# Density of states near the Fermi level and maximum atomic spin moment of crystals that contain copper

Given below: density of states near the Fermi level and maximum atomic spin moment of 11 crystals that contain copper. All values were calculated with optB86b-vdW, using VASP. The geometries used here come from a relaxation with PBEsol.

```
crystal             DOS within 0.2 eV of the Fermi level (states/eV per atom)  max. spin moment of an atom (μB)
NiCu (WC type)                                                          0.844                             0.000
Ti2CoCu (P4/mmm)                                                        1.341                             0.000
TiCu (Pmma)                                                             1.063                             0.183
AlCo2Cu (C2/c)                                                          1.091                             1.006
Co2NiCu3 (P-3m1)                                                        1.039                             1.456
CoCu (WC type)                                                          1.050                             1.519
CsCoCuS2 (I-4m2)                                                        0.812                             1.858
AlFeCu3Pd3 (P-4m2)                                                      0.607                             3.040
MnCu2SnS4 (I-42m)                                                       0.154                             3.984
MnCu2SnSe4 (I-42m)                                                      0.213                             3.996
MnCu2SnS4 (I-4)                                                         0.117                             4.027
```

Of the crystals, 3 contain tin. Their mean maximum atomic spin moment is 4.002 μB, against 1.133 μB for the others. Maximum atomic spin moment and density of states near the Fermi level mostly run opposite: a larger maximum atomic spin moment usually means a lower density of states near the Fermi level. An exception: the maximum atomic spin moment of AlCo2Cu is larger than that of NiCu (1.006 μB against 0.000 μB), but its density of states near the Fermi level is higher (1.091 states/eV per atom against 0.844 states/eV per atom).